**Band gap, density, minimum optical phonon frequency and volume per atom of crystals that contain zinc**

The table covers 8 crystals that contain zinc. Each row gives band gap, density, minimum optical phonon frequency and volume per atom as calculated with PBE+D3, using VASP 6.6.1.

\begin{tabular}{lrrrrr}
\hline
crystal & structure & band gap (eV) & density (g/cm³) & min. optical phonon at Γ (cm⁻¹) & volume per atom (Å³) \\
\hline
ZnHgTeSe & Pmm2 & 0.00 & 6.84 & 19 & 28.7 \\
Zn2TeS & P-4m2 & 0.96 & 5.08 & 71 & 23.7 \\
Zn2PCl & P3m1 & 0.00 & 3.67 & 50 & 22.3 \\
Mg3ZnSe4 & Cmmm & 0.41 & 4.72 & 46 & 20.0 \\
Mg3ZnS4 & Cmmm & 1.25 & 3.22 & 88 & 17.2 \\
Zn2AgAu & Heusler & 0.00 & 11.49 & 85 & 15.7 \\
Zn2CuAu & Heusler & 0.00 & 11.38 & 105 & 14.3 \\
Mg3ZnO4 & Cmmm & 3.35 & 4.43 & 154 & 9.5 \\
\hline
\end{tabular}

The volume per atom and the minimum optical phonon frequency mostly run against each other. A larger volume per atom usually comes with a lower minimum optical phonon frequency. Against this tendency, Zn2TeS has a larger volume per atom than Mg3ZnSe4 (23.7 Å³ against 20.0 Å³) and yet a higher minimum optical phonon frequency (71 cm⁻¹ against 46 cm⁻¹). ZnHgTeSe has the lowest minimum optical phonon frequency, 19 cm⁻¹, and Mg3ZnO4 the highest, 154 cm⁻¹. Take Mg3ZnO4 154 cm⁻¹, Mg3ZnS4 88 cm⁻¹, Mg3ZnSe4 46 cm⁻¹: one element moves down its group, and each step lowers the minimum optical phonon frequency.